### Point defects in crystals that contain molybdenum: defect formation energy, maximum gap near the Fermi level and maximum shift of a host atom

We consider 9 point defects in crystals that contain molybdenum. Their defect formation energy, maximum gap near the Fermi level and maximum shift of a host atom, given in the table, are results of r2SCAN+D3(BJ) calculations carried out in VASP 6.6.1.

| crystal | crystal structure | defect | defect formation energy (eV) | max. gap near the Fermi level (eV) | max. shift of a host atom (Å) |
|---|---|---|---|---|---|
| Mo2Se3S | P3m1 | S interstitial, cell of 25 atoms | 2.32 | 0.47 | 1.458 |
| WMo3S8 | Pmm2 | W-on-Mo antisite (site 2 of 3), cell of 24 atoms | 0.20 | 0.98 | 0.006 |
| Mo4Se5S3 | Cm | Se-on-Mo antisite (site 4 of 4), cell of 24 atoms | 5.91 | 0.49 | 0.242 |
| Mo4Te3SeS4 | Cm | Te-on-S antisite (site 2 of 4), cell of 24 atoms | 1.08 | 0.76 | 0.154 |
| Mo4Se7S | Pm | S-on-Se antisite (site 4 of 7), cell of 24 atoms | -0.44 | 0.91 | 0.024 |
| WMoS4 | P-6m2 | O interstitial, cell of 25 atoms | 1.69 | 0.80 | 0.750 |
| TaReMo2S8 | Pmm2 | Ta-on-Mo antisite (site 2 of 2), cell of 24 atoms | -0.57 | 0.46 | 0.029 |
| Mo2SeS3 | Pmm2 | Se interstitial, cell of 25 atoms | 2.92 | 0.37 | 1.011 |
| WMoSeS3 | P3m1 | W-on-Mo antisite (next to 6 S), cell of 36 atoms | 0.20 | 0.83 | 0.006 |

A larger maximum shift of a host atom is generally accompanied by a smaller maximum gap near the Fermi level in this table. One exception is the O interstitial in WMoS4. Its maximum shift of a host atom of 0.750 Å exceeds the 0.029 Å of the Ta-on-Mo antisite in TaReMo2S8, while its maximum gap near the Fermi level, at 0.80 eV, is larger than that of the Ta-on-Mo antisite in TaReMo2S8, at 0.46 eV. For the 3 crystals that contain tungsten, the mean maximum gap near the Fermi level amounts to 0.87 eV, compared with 0.58 eV for the remainder of the table. The maximum gap near the Fermi level ranges from 0.37 eV for the Se interstitial in Mo2SeS3 to 0.98 eV for the W-on-Mo antisite in WMo3S8.

We treat the defects as neutral and give their energies for the exchange of atoms with the pure elements.